# Calculated lattice parameter a and lattice parameter b of crystals of space group F222 that contain germanium

This exercise uses calculated data for 6 crystals of space group F222 that contain germanium. The table gives lattice parameter a and lattice parameter b, obtained with revPBE in SIESTA 5.4.2.

| crystal | a (Å) | b (Å) |
|---|---|---|
| HfSiGe | 5.19 | 8.865 |
| TiTaGe4 | 5.14 | 8.796 |
| TiNbGe4 | 5.13 | 8.806 |
| HfTiSi2Ge2 | 5.09 | 8.690 |
| TiVGe4 | 5.05 | 8.644 |
| TiSiGe | 4.98 | 8.531 |

The lattice parameter b and the lattice parameter a go roughly hand in hand here. A larger lattice parameter b generally comes with a larger lattice parameter a. TiNbGe4 and TiTaGe4 run against this tendency. Although TiNbGe4 has the larger lattice parameter b (8.806 Å, compared with 8.796 Å for TiTaGe4), its lattice parameter a of 5.13 Å is smaller than the 5.14 Å of TiTaGe4.